## A table of effective hole mass and effective electron mass for crystals that contain oxygen

The effective hole mass and effective electron mass shown for these 7 crystals that contain oxygen are calculated values, obtained with r2SCAN in VASP 6.6.1. No calculation is behind the mean atomic mass. The formula of each crystal determines it.

| crystal | structure | hole mass (mₑ) | mean atomic mass (u) | electron mass (mₑ) |
|---|---|---|---|---|
| MgZrCdGeO6 | R3 | 2.0 | 39.66 | 0.4 |
| KTl2AsO4 | I-42m | 0.5 | 73.35 | 0.5 |
| Cd3Cu2Sn3O8 | C2 | 1.1 | 59.28 | 0.5 |
| RbLuO2 | R-3m | 1.0 | 73.11 | 0.6 |
| SnSiO4 | R3m | 3.1 | 35.13 | 0.6 |
| Hf2Al2O7 | C2/m | 1.6 | 47.54 | 0.6 |
| TiPbBi2O6 | R3 | 0.9 | 76.90 | 0.9 |

As a rule, though not without exceptions, the effective hole mass is smaller where the mean atomic mass is higher. The rule does not hold for every pair. TiPbBi2O6 has a higher mean atomic mass than KTl2AsO4 (76.90 u against 73.35 u), yet a larger effective hole mass (0.9 mₑ against 0.5 mₑ). KTl2AsO4 has the smallest effective hole mass in the set, 0.5 mₑ, while that of SnSiO4 is the largest, at 3.1 mₑ.